Calculated minimum direct gaps of crystals that contain yttrium

For 21 crystals that contain yttrium, we report the minimum direct gaps as obtained from calculations with HSE03, run in the unnamed code. The geometries come from an earlier relaxation with PBE and were kept as they were for the present calculations. The mean atomic mass is included for reference and comes from the formula, not from the calculations.

```
crystal                   minimum direct gap (eV)  mean atomic mass (u)
YSc3AlN5 (R3m)                                2.0                 32.08
YSc2In3N6 (Cm)                                2.4                 50.61
YAlO3 (cubic perovskite)                      4.8                 32.78
YSc4AlN6 (C2)                                 2.0                 31.65
YScTa2O8 (C2)                                 5.3                 51.98
YAl6GaO12 (P1)                                5.5                 25.63
YTaO4 (P2/c)                                  5.8                 55.64
YAlIn2N4 (I4/mmm)                             1.4                 50.19
YAl2N3 (P-3m1)                                2.3                 30.82
YGa2N3 (P-3m1)                                2.3                 45.06
YIn2N3 (P-3m1)                                1.6                 60.09
Y2ScInN4 (I4/mmm)                             1.2                 49.20
LuYAl6O12 (P1)                                5.5                 30.89
YAlP2 (P3m1)                                  2.2                 44.46
Y2ScAlN4 (I4/mmm)                             1.3                 38.22
YCoO3 (Pnma)                                  2.9                 39.17
Y2ScAlN4 (P-42m)                              1.7                 38.22
YAl3Ga2N6 (P3m1)                              3.3                 32.78
YAgO2 (P6_3/mmc)                              4.0                 57.19
LuYTa2O8 (C2)                                 5.6                 62.81
YAl6InO12 (P1)                                5.1                 27.88
```

Among the crystals listed, the largest minimum direct gap belongs to YTaO4 (5.8 eV) and the smallest minimum direct gap to Y2ScInN4 (1.2 eV). There is no evident connection between the mean atomic mass and the minimum direct gap of the crystals listed here.

Averaged over the 9 crystals that contain oxygen, the minimum direct gap is 4.9 eV. For the remaining crystals the mean is 2.0 eV. The mean atomic mass hardly separates YAl2N3 (30.82 u) from LuYAl6O12 (30.89 u), while the minimum direct gap does: 2.3 eV against 5.5 eV.